### Crystals of space group I4mm: density and volume per atom

For 13 crystals of space group I4mm, the table gives the density and volume per atom that PBE calculations in the unnamed plane-wave code yield.

```
crystal	density (g/cm³)	volume per atom (Å³)
TiWO5	4.18	17.67
ZrWO5	4.25	19.83
TaVO5	4.28	17.30
WMoO5	4.76	17.93
HfWO5	5.35	19.61
BaSrTi2O6	5.40	12.82
K2La2Zr3SnO12	5.49	14.21
GeSn4Te4Se	6.04	31.27
Cd4SnTe2S3	6.05	25.25
ZnSn4Te4Se	6.18	30.36
ZrSnPb2O6	8.22	14.55
Mn4FeCo4Ni4Cu3	8.41	11.56
LaNi2SnPb	8.78	22.01
```

We find no clear pattern between the volume per atom and the density in these crystals. Dividing the mean atomic mass, in u, by the volume per atom, in Å³, and multiplying by 1.6605 gives the density in g/cm³. The 4 crystals that contain tungsten have a mean density of 4.63 g/cm³, the others a mean of 6.54 g/cm³.